**Calculated formation energy and density of states near the Fermi level of crystals that contain platinum**

Calculations with AM05 in VASP 6.6.1 were carried out for 11 crystals that contain platinum. The table gives the resulting formation energy and density of states near the Fermi level.

```json
[
  {"crystal": "PdPt5 (P-6m2)", "formation energy (eV/atom)": 0.05, "DOS within 0.2 eV of the Fermi level (states/eV per atom)": 1.83},
  {"crystal": "Pt7Sb (Fm-3m)", "formation energy (eV/atom)": -0.12, "DOS within 0.2 eV of the Fermi level (states/eV per atom)": 1.08},
  {"crystal": "MnFe2NiPt2 (P4/mmm)", "formation energy (eV/atom)": -0.11, "DOS within 0.2 eV of the Fermi level (states/eV per atom)": 0.92},
  {"crystal": "Ti3Co4Pt (R-3m)", "formation energy (eV/atom)": -0.48, "DOS within 0.2 eV of the Fermi level (states/eV per atom)": 0.72},
  {"crystal": "Pt4SiGe (P-6m2)", "formation energy (eV/atom)": -0.38, "DOS within 0.2 eV of the Fermi level (states/eV per atom)": 0.47},
  {"crystal": "PtBi (NiAs type)", "formation energy (eV/atom)": -0.25, "DOS within 0.2 eV of the Fermi level (states/eV per atom)": 0.47},
  {"crystal": "PtSb (NiAs type)", "formation energy (eV/atom)": -0.42, "DOS within 0.2 eV of the Fermi level (states/eV per atom)": 0.45},
  {"crystal": "Pt2Si (P6_3/mmc)", "formation energy (eV/atom)": -0.51, "DOS within 0.2 eV of the Fermi level (states/eV per atom)": 0.42},
  {"crystal": "MgGa3Pt (I4mm)", "formation energy (eV/atom)": -0.41, "DOS within 0.2 eV of the Fermi level (states/eV per atom)": 0.33},
  {"crystal": "PdPtSi2 (Pmc2_1)", "formation energy (eV/atom)": -0.70, "DOS within 0.2 eV of the Fermi level (states/eV per atom)": 0.26},
  {"crystal": "CoPtSi2 (Pmc2_1)", "formation energy (eV/atom)": -0.75, "DOS within 0.2 eV of the Fermi level (states/eV per atom)": 0.23}
]
```

PdPt5 shows the highest formation energy, 0.05 eV/atom, whereas CoPtSi2 shows the lowest, -0.75 eV/atom. In most cases, a crystal with a higher formation energy also has a higher density of states near the Fermi level. Comparing MgGa3Pt with Ti3Co4Pt gives a counterexample. The formation energy is higher for MgGa3Pt (-0.41 eV/atom against -0.48 eV/atom), while the density of states near the Fermi level is lower (0.33 states/eV per atom against 0.72 states/eV per atom). The mean formation energy is -0.58 eV/atom among the 4 crystals that contain silicon and -0.25 eV/atom among those that do not.